Elastic constant C12 and Poisson's ratio of crystals of space group I-4m2 that contain arsenic

The table gives calculated values for 7 crystals of space group I-4m2 that contain arsenic. It shows the elastic constant C12 and Poisson's ratio. We used SevenNet-l3i5 in SevenNet 0.13.0 for all of them.

| crystal | C12 (GPa) | Poisson's ratio |
|---|---|---|
| In3As2P | 25.90 | 0.2870 |
| Ga4InAs5 | 30.58 | 0.2890 |
| AlGa2As3 | 31.08 | 0.2934 |
| AlGa4SbAs4 | 31.55 | 0.2945 |
| Al3As2P | 35.31 | 0.3000 |
| Al2GaSbAs2 | 33.35 | 0.3025 |
| AlGa4As4N | 39.70 | 0.3185 |

- The Poisson's ratio is highest for AlGa4As4N, at 0.3185. It is lowest for In3As2P, at 0.2870.
- The elastic constant C12 and the Poisson's ratio tend to rise together. A crystal with a higher elastic constant C12 usually has a higher Poisson's ratio too.
- Al3As2P does not fit the trend when compared with Al2GaSbAs2. It has the higher elastic constant C12 of the two (35.31 GPa and 33.35 GPa). However, its Poisson's ratio is lower (0.3000 and 0.3025).